The following 18 crystals that contain platinum were calculated with PET-OMat-S+D3(BJ) in UPET 0.3.1, and the table gives their shear modulus and volume per atom.

```
crystal,structure,shear modulus (GPa),volume per atom (Å³)
ZrPtSe4,P2/m,18.6,22.572
HfPt2Se5S,Cm,23.5,21.370
PtSnSe2S2,Pm,30.0,21.112
PtSn2SeS5,P3m1,23.9,21.073
Hf2InPt2Sb,I-42d,67.9,20.979
Pt2Sn2SeS7,Cm,22.4,20.879
ZrHf2PtS8,P-1,29.5,20.716
ZrPt2S6,P-31m,16.4,20.396
HfPtS4,P3m1,27.5,20.097
HfPtS4,C2/m,27.5,20.042
HfPtS4,P2/m,25.7,19.871
HfPtGe,half-Heusler,59.7,19.114
Zr2Pt2SiGe,R3m,63.1,18.974
Ti2GaPt2Sb,I-42d,56.5,18.433
HfPtSi,half-Heusler,72.5,18.357
TiPtGe,half-Heusler,49.2,17.351
Ti3Pt3SiGe2,I-4m2,62.4,17.051
Ti2NiPtSi2,Pmc2_1,101.6,13.560
```

Crystals with a larger volume per atom tend to have a lower shear modulus, though not in every case. Hf2InPt2Sb and HfPtS4 (P2/m) do not follow this tendency. Hf2InPt2Sb has the larger volume per atom (20.979 Å³ against 19.871 Å³), but its shear modulus (67.9 GPa) is higher than that of HfPtS4 (P2/m) (25.7 GPa). The largest volume per atom in the table belongs to ZrPtSe4 (22.572 Å³), the smallest to Ti2NiPtSi2 (13.560 Å³). The 4 crystals that contain titanium have a mean volume per atom of 16.599 Å³. For the others the mean is 20.397 Å³.